# Calculated density, Debye temperature and longitudinal speed of sound for crystals of space group Pmma

Below are 7 crystals of space group Pmma. We calculated their density, Debye temperature and longitudinal speed of sound with PET-OMAD-S, using UPET 0.3.1. The mean atomic mass does not come from the calculations. You can get it from the formula alone.

```
crystal  density (g/cm³)  elastic Debye temperature (K)  longitudinal speed of sound (km/s)  mean atomic mass (u)
ScTi                3.89                          318.4                                5.12                 46.41
SiGe                3.94                          404.0                                5.89                 50.36
TaMoN2             12.49                          560.7                                6.63                 76.23
Se                  6.00                          174.1                                3.47                 78.97
CdAu               14.15                          166.9                                3.16                154.69
IrW                21.21                          378.1                                5.11                188.03
PtRe               21.66                          347.5                                4.85                190.65
```

Of all crystals in the table, TaMoN2 has the highest longitudinal speed of sound (6.63 km/s). CdAu has the lowest longitudinal speed of sound (3.16 km/s). Crystals with a higher Debye temperature tend to have a higher longitudinal speed of sound as well. Compare IrW (Debye temperature 378.1 K, longitudinal speed of sound 5.11 km/s) with ScTi (Debye temperature 318.4 K, longitudinal speed of sound 5.12 km/s). IrW has the higher Debye temperature, yet the lower longitudinal speed of sound.